## Point defects in crystals that contain platinum: defect formation energy, maximum shift of a host atom and outward shift of the neighbours

The table below lists the defect formation energy, maximum shift of a host atom and outward shift of the neighbours of 16 point defects in crystals that contain platinum, calculated with PBEsol in Quantum ESPRESSO 7.5.

```
crystal      crystal structure                                                                        defect  defect formation energy (eV)  max. shift of a host atom (Å)  mean outward shift of neighbours (Å)
PdPt                    P4/mmm  Pd-on-Pt antisite, −0.5% biaxial strain in the (001) plane, cell of 32 atoms                        −0.021                          0.013                                 0.002
FeNiPt2                 P4/mmm                                           Fe-on-Pt antisite, cell of 32 atoms                         0.252                          0.052                                −0.041
HgPt10Si2Pb               Pmmm                             Pb-on-Pt antisite (site 3 of 4), cell of 28 atoms                         0.621                          0.226                                 0.079
In4AuPt                   R-3m                                           Au-on-Pt antisite, cell of 24 atoms                         0.727                          0.052                                 0.051
Pt2SiGe                   P4mm                                           Pt-on-Ge antisite, cell of 32 atoms                         0.764                          0.238                                 0.116
FePt3               Cu3Au type                                                  Pt vacancy, cell of 31 atoms                         1.421                          0.070                                −0.059
Cu3Pt               Cu3Au type                                                  Pt vacancy, cell of 31 atoms                         1.506                          0.048                                −0.048
PtRu                    P4/mmm                                                  Pt vacancy, cell of 31 atoms                         2.292                          0.082                                −0.056
PtTe                      R-3m                                                  Te vacancy, cell of 27 atoms                         2.383                          0.233                                −0.005
ZnPt3O6                   Cmmm                                     O vacancy (4-fold site), cell of 29 atoms                         3.067                          0.191                                 0.012
BaPtSi3                   I4mm                                                  Ba vacancy, cell of 24 atoms                         3.655                          0.156                                −0.075
CaZrPt6B                  P4mm                                                  Ca vacancy, cell of 35 atoms                         3.810                          0.119                                −0.035
LiPtF6                     R-3                                           Pt-on-Li antisite, cell of 32 atoms                         4.179                          0.157                                 0.016
PtRhO4                    Cmmm                                                  Rh vacancy, cell of 23 atoms                         4.353                          0.066                                 0.022
YPtBi                      R3m   Pt-on-Y antisite, −1.5% biaxial strain in the (111) plane, cell of 24 atoms                         4.477                          0.133                                −0.070
Ti2Pt2SiGe                 R3m                                    Ti vacancy (site 1 of 2), cell of 23 atoms                         4.511                          0.045                                 0.011
```

Comparing the outward shift of the neighbours with the maximum shift of a host atom, we find no clear pattern connecting the two for these crystals. The outward shift of the neighbours ranges from −0.075 Å for the Ba vacancy in BaPtSi3 up to 0.116 Å for the Pt-on-Ge antisite in Pt2SiGe. If we separate out the 4 crystals that contain silicon, their mean outward shift of the neighbours comes to 0.033 Å, compared with −0.018 Å for the others.

We treat the defects as neutral, with energies that refer to exchanging atoms with the pure elements.